Maximum gap near the Fermi level, change in volume per atom, maximum atomic spin moment and substitution energy across a set of tantalum-doped crystals that contain oxygen

We take 6 tantalum-doped crystals that contain oxygen and compare their maximum gap near the Fermi level, change in volume per atom, maximum atomic spin moment and substitution energy, calculated with r2SCAN using VASP.

| crystal | crystal structure | defect | max. gap near the Fermi level (eV) | change in volume (%) | max. spin moment of an atom (μB) | substitution energy (eV) |
|---|---|---|---|---|---|---|
| Ba2NbFeO6 | Fm-3m | Ta-doped, cell of 40 atoms | 1.026 | 0.05 | 4.12 | -0.58 |
| ZrO2 | P4_2/nmc | Ta-doped, cell of 24 atoms | 3.959 | -0.59 | 0.70 | 3.48 |
| Zr3GeO8 | I-42m | Ta-doped, cell of 24 atoms | 3.716 | -0.45 | 0.65 | 3.42 |
| MgMoO4 | P2/c | Ta-doped, cell of 24 atoms | 2.783 | 1.31 | 0.20 | -0.77 |
| MgTiO3 | R3c | Ta-doped, cell of 40 atoms | 3.822 | 1.08 | 0.18 | 1.64 |
| WSnO5 | Pm | Ta-doped, cell of 28 atoms | 2.039 | 0.62 | 0.17 | -1.25 |

A higher substitution energy usually comes with a smaller change in volume per atom here, with some exceptions. The trend fails for Ta-doped MgMoO4 and Ta-doped WSnO5. Ta-doped MgMoO4 leads in substitution energy, -0.77 eV to -1.25 eV, and yet its change in volume per atom of 1.31 % is larger than the 0.62 % of Ta-doped WSnO5.

Each defect is neutral, and the energies count atoms as exchanged with the pure elements.